# Formation energies of crystals of space group Pm: calculated values

This table contains 14 crystals of space group Pm. Their formation energies were computed in the unnamed plane-wave code with PBEsol. Unlike the other columns, the mean atomic mass follows directly from the formula.

| crystal | formation energy (eV/atom) | mean atomic mass (u) |
|---|---|---|
| Li2SeC2SN2 | -0.27 | 22 |
| Si5SnC6 | -0.03 | 28 |
| Si7Ge | 0.01 | 34 |
| Al3Ga2InN6 | -0.88 | 35 |
| Al2Ga4P3N3 | -0.45 | 39 |
| Zr3Nb2Cr3N8 | -1.18 | 45 |
| Al2Ga4Sb2PN3 | -0.22 | 54 |
| Ni6Pd2Si3Ge | -0.54 | 60 |
| TaNbW2O8 | -2.27 | 64 |
| Ga6In2As5N3 | -0.13 | 67 |
| Ni2PdPtSi3Ge | -0.58 | 72 |
| Fe2TeSe3 | -0.38 | 79 |
| CoHg3O4 | -0.38 | 91 |
| GaIn3Sb3N | 0.07 | 99 |

Across these crystals, the mean atomic mass gives no clear indication of the formation energy.